Comparison of outward shift of the neighbours, maximum shift of a host atom and defect formation energy across point defects in crystals that contain germanium

The table lists the outward shift of the neighbours, maximum shift of a host atom and defect formation energy of 6 point defects in crystals that contain germanium, calculated with PBE in GPAW.

| crystal | crystal structure | defect | mean outward shift of neighbours (Å) | max. shift of a host atom (Å) | defect formation energy (eV) |
|---|---|---|---|---|---|
| Si6GeSn | R3m | Ge vacancy, cell of 31 atoms | −0.383 | 1.238 | 2.4 |
| W3Si4Ge2 | Fmm2 | Si vacancy (next to 2 Ge, 3 Si and 5 W), cell of 26 atoms | −0.007 | 0.153 | 2.1 |
| GeBi2Te4 | – | Bi-on-Ge antisite, sheet, cell of 28 atoms | 0.195 | 0.195 | −0.3 |
| Ta10Si3Ge3 | Fmm2 | Ge vacancy (next to 1 Si and 8 Ta), cell of 31 atoms | −0.084 | 0.170 | 1.9 |
| Hf2GeSnO8 | Cmm2 | O vacancy (site 3 of 4), cell of 23 atoms | −0.056 | 0.401 | 4.0 |
| Si7Ge2C5 | Cm | Si vacancy (site 7 of 7), cell of 27 atoms | 0.346 | 0.419 | 0.2 |

The largest outward shift of the neighbours in the table belongs to the Si vacancy in Si7Ge2C5 (0.346 Å), the smallest to the Ge vacancy in Si6GeSn (−0.383 Å). A higher defect formation energy generally goes with a smaller outward shift of the neighbours. An exception is the Si vacancy in W3Si4Ge2. With a higher defect formation energy than the Ge vacancy in Ta10Si3Ge3 (2.1 eV and 1.9 eV), it has the larger outward shift of the neighbours (−0.007 Å and −0.084 Å). Defect energies are given for neutral defects, with atoms exchanged with the pure elements.